We calculated the density and volume per atom of 11 crystals that contain boron with PBE in VASP 6.6.1. The results are collected in the table below. Only the mean atomic mass does not come from the calculations. It is computed from the formula.

| crystal | structure | density (g/cm³) | volume per atom (Å³) | mean atomic mass (u) |
|---|---|---|---|---|
| AlB2H2 | Cmmm | 2.23 | 7.5 | 10.12 |
| Si4BN3 | F222 | 2.38 | 14.4 | 20.65 |
| B3C2 | P6_3/m | 2.73 | 6.9 | 11.29 |
| Cs4La3B | Cmmm | 3.50 | 56.8 | 119.90 |
| Zn2BF | Cmmm | 3.56 | 18.8 | 40.14 |
| B2SbI3 | P-6m2 | 4.94 | 29.3 | 87.35 |
| CaB3Sb3 | Pm-3m | 5.33 | 19.5 | 62.54 |
| InB3As4 | Pmm2 | 5.44 | 17.0 | 55.87 |
| Zr3B | Pm-3n | 6.44 | 18.3 | 71.12 |
| RhB2 | cubic Laves | 8.08 | 8.5 | 41.51 |
| PbB | rock salt | 9.98 | 18.1 | 109.00 |

The volume per atom is largest for Cs4La3B, at 56.8 Å³, and smallest for B3C2, at 6.9 Å³. The volume per atom and the mean atomic mass tend to rise together: a larger volume per atom usually goes with a higher mean atomic mass. CaB3Sb3 and PbB do not follow this tendency. CaB3Sb3 has the larger volume per atom (19.5 Å³ against 18.1 Å³), but its mean atomic mass is lower (62.54 u against 109.00 u). Compared with measurements, PBE usually overestimates volumes slightly and so underestimates densities slightly.